## Crystals with the cubic perovskite structure: shear modulus, maximum zone-centre phonon frequency without LO shift, band gap and Debye temperature

Each of the 9 crystals with the cubic perovskite structure in the table was calculated with LDA in SIESTA 5.4.2, and the columns give the shear modulus, maximum zone-centre phonon frequency without LO shift, band gap and Debye temperature that came out.

```
crystal  shear modulus (GPa)  max. phonon at Γ, no LO shift (cm⁻¹)  band gap (eV)  elastic Debye temperature (K)
RbAgF3                  24.8                                 491.7           0.00                            289
SrGeS3                  32.4                                 303.0           0.00                            342
ZnTlF3                  37.5                                 413.9           3.77                            302
TiBiO3                  54.5                                 564.0           0.00                            373
SrNbO3                  96.1                                 662.3           0.00                            571
TaAgO3                 101.3                                 597.9           1.66                            480
BaNbO3                 106.8                                 577.9           0.00                            549
NaTaO3                 123.6                                 621.8           2.15                            609
BaSiO3                 149.8                                 525.4           1.71                            709
```

Most crystals with a higher Debye temperature also show a higher maximum zone-centre phonon frequency without LO shift, but this holds as a tendency rather than a rule. An example that breaks the trend is BaSiO3, which has a higher Debye temperature than TaAgO3 (709 K and 480 K) but a maximum zone-centre phonon frequency without LO shift that is lower (525.4 cm⁻¹ and 597.9 cm⁻¹).

The maximum zone-centre phonon frequency without LO shift spans the range from 303.0 cm⁻¹ for SrGeS3 to 662.3 cm⁻¹ for SrNbO3. Of the crystals in the table, 6 contain oxygen. Their mean maximum zone-centre phonon frequency without LO shift is 591.5 cm⁻¹, while the others have a mean of 402.9 cm⁻¹.